The 9 crystals that contain phosphorus below are listed with their band gaps, computed by revTPSS in VASP. The atomic positions and cell shapes come from an earlier relaxation with PBEsol. The column of mean atomic mass is obtained directly from the composition.

| crystal | mean atomic mass (u) | band gap (eV) |
|---|---|---|
| Cu3BiP (P-6m2) | 86.12 | 0.000 |
| InSbAsP (Pmm2) | 85.62 | 0.000 |
| In3AsPN (Imm2) | 77.39 | 0.000 |
| Nb6WP5C2 (P3m1) | 65.73 | 0.000 |
| AlIn2P3 (Cc) | 58.26 | 1.585 |
| Al3In2AsP4 (R3m) | 50.94 | 1.352 |
| Na4HgP2 (R-3m) | 50.64 | 1.063 |
| AlGa2P3 (Imm2) | 43.23 | 1.559 |
| Al2PBr (Pmn2_1) | 41.21 | 1.463 |

Mean band gap: 1.490 eV for the 4 crystals that contain aluminium, 0.213 eV for the rest. The table shows a broad inverse relation between mean atomic mass and band gap: a higher mean atomic mass usually accompanies a smaller band gap. The trend does not hold for AlIn2P3 relative to Na4HgP2: mean atomic mass 58.26 u against 50.64 u, band gap 1.585 eV against 1.063 eV. The crystal with the higher mean atomic mass thus has the larger band gap.